**Computed maximum gap near the Fermi level and substitution energy for indium-doped crystals**

Below are maximum gap near the Fermi level and substitution energy for 11 indium-doped crystals. All numbers come from our own PBE calculations in GPAW.

| crystal | crystal structure | defect | max. gap near the Fermi level (eV) | substitution energy (eV) |
|---|---|---|---|---|
| SiC | Imm2 | In-doped, cell of 30 atoms | 0.24 | 2.14 |
| Si4Ge | Imma | In-doped, cell of 30 atoms | 0.30 | 1.26 |
| HfNiSn | half-Heusler | In-doped, cell of 24 atoms | 0.37 | 1.10 |
| ZnCdSe2 | R3m | In-doped, cell of 28 atoms | 0.53 | 0.88 |
| Zn5Te3Se2 | R3m | In-doped, cell of 30 atoms | 0.59 | 1.18 |
| ZnCdSeS | P3m1 | In-doped, cell of 32 atoms | 0.74 | 0.83 |
| Zn3CdSe4 | P-43m | In-doped, cell of 32 atoms | 0.77 | 1.04 |
| Si4SnC5 | P3m1 | In-doped, cell of 40 atoms | 0.85 | 0.66 |
| Si5SnC6 | P3m1 | In-doped, cell of 36 atoms | 1.32 | 3.15 |
| Ba2ZrSnO6 | P4/mmm | In-doped, cell of 40 atoms | 2.47 | 2.02 |
| SiS2 | – | In-doped, sheet, cell of 24 atoms | 3.12 | 1.87 |

In this table the substitution energy and the maximum gap near the Fermi level show no clear relation. The 4 crystals that contain selenium have a mean substitution energy of 0.98 eV. The others average 1.74 eV. In-doped Si5SnC6 has the highest substitution energy in the table, at 3.15 eV, and In-doped Si4SnC5 the lowest, at 0.66 eV.